**Mean nearest-neighbour distance and density of states near the Fermi level of single layers**

This table gives mean nearest-neighbour distance and density of states near the Fermi level for 11 single layers. Calculations done in VASP 6.6.1 at the RPBE level.

| crystal | mean nearest-neighbour distance (Å) | DOS within 0.2 eV of the Fermi level (states/eV per atom) |
|---|---|---|
| NbSnTe4 | 2.87 | 0.377 |
| SnTeS | 2.85 | 0.706 |
| ReTe2 | 2.72 | 0.655 |
| NbSnSe4 | 2.66 | 0.504 |
| NbTeS | 2.61 | 1.158 |
| ReTeSe | 2.60 | 0.719 |
| Nb2TeS3 | 2.55 | 0.883 |
| NbSnS4 | 2.53 | 0.484 |
| ReTeS | 2.52 | 0.928 |
| TiSeS | 2.49 | 0.200 |
| Ge | 2.39 | 0.160 |

Density of states near the Fermi level and mean nearest-neighbour distance do not follow each other here in any clear way.